The table below lists the density and volume per atom of 18 crystals of space group Imm2, as calculated with MACE-MPA-0 in MACE 0.3.16. The mean atomic mass is included for reference. It is fixed by the formula and does not come from the calculations.

```
crystal      density (g/cm³)  mean atomic mass (u)  volume per atom (Å³)
Hf2SiC                 11.55                 99.27                14.266
TiWN2                  11.10                 64.93                 9.710
AlBi3O6                 8.29                 74.99                15.015
TiMo3CN                 8.13                 60.29                12.319
HfTiMoO6                7.41                 46.48                10.421
TiNbVN3                 6.67                 38.96                 9.694
GeBi2Te2S2              6.29                115.70                30.522
YSc2In2N5               6.22                 47.85                12.770
BaSrPdO3                6.20                 63.23                16.925
HfTi2MoO8               5.92                 41.51                11.640
AlGa6Sb7                5.16                 92.69                29.825
NaLaTi2O6               4.97                 35.36                11.824
Al2GaIn2Sb5             4.97                 96.21                32.174
Zn5TeSeS3               4.62                 62.97                22.615
Al2InSbAs2              4.48                 73.40                27.200
Ti3GeO8                 3.98                 28.69                11.975
Al3SbAs2                3.87                 58.76                25.203
CaZn2TeS2               3.74                 60.43                26.812
```

The volume per atom ranges from 9.694 Å³ for TiNbVN3 to 32.174 Å³ for Al2GaIn2Sb5. As a rule, though not without exceptions, the volume per atom is larger for those crystals whose mean atomic mass is higher. An exception to this is found in TiWN2 and YSc2In2N5. The mean atomic mass of TiWN2 is higher (64.93 u against 47.85 u), yet its volume per atom is smaller, at 9.710 Å³ compared with 12.770 Å³. Likewise, the tendency is not followed by Hf2SiC and CaZn2TeS2. For Hf2SiC, a mean atomic mass of 99.27 u is found, against 60.43 u for CaZn2TeS2, while the volume per atom of Hf2SiC (14.266 Å³) is smaller than that of CaZn2TeS2 (26.812 Å³). A mean volume per atom of 28.601 Å³ is obtained for the 4 crystals that contain antimony, and one of 15.465 Å³ for the rest. It should be kept in mind that such calculations cannot establish whether every crystal listed can be made. Some are known only on paper.